In this exercise we look at 11 crystals of space group P-6m2 that contain selenium. Their formation energy and lattice parameter a were calculated with r2SCAN+rVV10, using the unnamed plane-wave code, and are listed in the table. One column is not a calculated result: the mean atomic mass, which is fixed by the formula.

```
crystal      formation energy (eV/atom)  mean atomic mass (u)  a (Å)
Mo2Se3S                           −0.82                 76.81   3.27
W3MoSe8                           −0.65                106.60   3.30
VSbSe4                            −0.34                 81.43   3.52
VBiSe4                            −0.32                 95.97   3.57
MoSe2                             −0.75                 84.63   3.30
ZnPbSe2                           −0.48                107.63   4.02
W2Te3Se                           −0.19                138.24   3.47
CdGeSe2                           −0.17                 85.75   4.11
NbW2MoSe8                         −0.73                 99.03   3.34
VAsSe4                            −0.30                 73.62   3.39
TaNbW2Se4S4                       −0.95                 90.47   3.32
```

For the lattice parameter a, the extremes are CdGeSe2 at 4.11 Å and Mo2Se3S at 3.27 Å. On the whole, the formation energy is higher where the lattice parameter a is larger.

Against this tendency, ZnPbSe2 has a larger lattice parameter a than W2Te3Se (4.02 Å against 3.47 Å) and still a lower formation energy (−0.48 eV/atom against −0.19 eV/atom). Splitting the table, the 4 crystals that contain molybdenum give a mean lattice parameter a of 3.30 Å and the remaining ones 3.63 Å. For VAsSe4 3.39 Å, VSbSe4 3.52 Å, VBiSe4 3.57 Å, where a single element moves down its group, the lattice parameter a rises every time.